This table collects 10 films with (100) faces. Their surface energy and work function were calculated with the unnamed code at the r2SCAN level.

| crystal | crystal structure | film | surface energy (J/m²) | work function (eV) |
|---|---|---|---|---|
| FeAs2(100) | Pnnm | 5.2 Å | 1.40 | 5.2 |
| NbW8(100) | I4/mmm | 19.0 Å | 4.34 | 4.4 |
| ThGe2(100) | Cmmm | 6.0 Å | 1.11 | 4.0 |
| AlAg8(100) | I4/mmm | 17.1 Å | 1.05 | 4.1 |
| V2CoRhGe2(100) | Pmn2_1 | 3.7 Å | 1.95 | 4.7 |
| Hf2In5(100) | P4/mbm | 5.1 Å | 1.05 | 4.3 |
| CoIrSiGe(100) | P2_1 | 18.8 Å | 1.27 | 4.6 |
| Mo2SiGe(100) | P2_1 | 14.8 Å | 1.93 | 4.3 |
| NiSi(100) | Pnma | 7.8 Å | 2.34 | 4.9 |
| BaPdSiGe2(100) | I4mm | 4.5 Å | 0.75 | 3.5 |

As a rule of thumb for this set, the higher the surface energy, the larger the work function, with some exceptions. One exception is NbW8(100). Its surface energy is higher than that of FeAs2(100) (4.34 J/m² against 1.40 J/m²), yet its work function is smaller (4.4 eV against 5.2 eV). The highest surface energy in this set belongs to NbW8(100) (4.34 J/m²). The lowest belongs to BaPdSiGe2(100) (0.75 J/m²).